Crystals of space group P4mm that contain phosphorus: formation energy, lattice parameter a and density

To get a feel for how such data can be read, we start from a table of 8 crystals of space group P4mm that contain phosphorus. Their formation energy, lattice parameter a and density were calculated with SevenNet-l3i5 in SevenNet.

```
crystal    formation energy (eV/atom)   a (Å)  density (g/cm³)
EuPd2AsP                       -0.860  4.1927             8.35
Mn2Cu2AsP                      -0.124  3.5404             7.29
Zn2Ni2AsP                      -0.113  3.5011             7.19
SrPd2AsP                       -0.794  4.2590             6.98
BaPd2AsP                       -0.820  4.3307             6.75
CaPd2AsP                       -0.791  4.1694             6.49
Ba2VPN4                        -0.587  3.9306             5.52
CuPO2                          -0.416  3.8602             5.22
```

There is a clear inverse trend between the lattice parameter a and the formation energy. On the whole, the crystals with a larger lattice parameter a show a lower formation energy. The comparison of SrPd2AsP with EuPd2AsP goes against the trend. Although SrPd2AsP has the larger lattice parameter a of the two, 4.2590 Å rather than 4.1927 Å, its formation energy is higher: -0.794 eV/atom against -0.860 eV/atom. Reading down the column, we find that the lattice parameter a is largest for BaPd2AsP, at 4.3307 Å, and smallest for Zn2Ni2AsP, at 3.5011 Å. Keep in mind that this kind of calculation does not show whether all of these crystals can be made. Some of them are known only from theory.